### Computed elastic constant C12, elastic constant C33, Debye temperature and density of states near the Fermi level for a set of crystals of four elements

The following table gives calculated values for the elastic constant C12, elastic constant C33, Debye temperature and density of states near the Fermi level of 9 crystals of four elements. The calculations were carried out in the unnamed code with PBEsol.

<table>
<tr><th>crystal</th><th>C12 (GPa)</th><th>C33 (GPa)</th><th>elastic Debye temperature (K)</th><th>DOS within 0.2 eV of the Fermi level (states/eV per atom)</th></tr>
<tr><td>HfTaNbN3 (I4mm)</td><td>326.95</td><td>622.72</td><td>485.29</td><td>0.38</td></tr>
<tr><td>TaWCN (P-6m2)</td><td>236.21</td><td>843.92</td><td>602.02</td><td>0.18</td></tr>
<tr><td>VMoSiC (P3m1)</td><td>197.74</td><td>471.72</td><td>607.40</td><td>0.74</td></tr>
<tr><td>TiNb2SiC4 (P3m1)</td><td>139.65</td><td>187.25</td><td>447.64</td><td>0.43</td></tr>
<tr><td>HfTaNb2C4 (P4/mmm)</td><td>118.85</td><td>689.69</td><td>658.71</td><td>0.31</td></tr>
<tr><td>TiAl2Mo3C2 (P3m1)</td><td>88.72</td><td>328.14</td><td>617.60</td><td>0.37</td></tr>
<tr><td>Cu2AgAsSe4 (I-42m)</td><td>62.76</td><td>77.86</td><td>220.49</td><td>0.20</td></tr>
<tr><td>AlB4As2P3 (R3m)</td><td>43.89</td><td>318.59</td><td>671.45</td><td>0.07</td></tr>
<tr><td>BaMgAgGe2 (I-4m2)</td><td>29.32</td><td>93.67</td><td>295.77</td><td>0.26</td></tr>
</table>

The table suggests a connection between elastic constant C12 and elastic constant C33. Crystals with a higher elastic constant C12 usually show a higher elastic constant C33 as well. Not every crystal fits this picture. For VMoSiC the elastic constant C12 is 197.74 GPa, which is higher than the 118.85 GPa of HfTaNb2C4, but for HfTaNb2C4 the elastic constant C33 is 689.69 GPa, and that of VMoSiC, 471.72 GPa, is lower.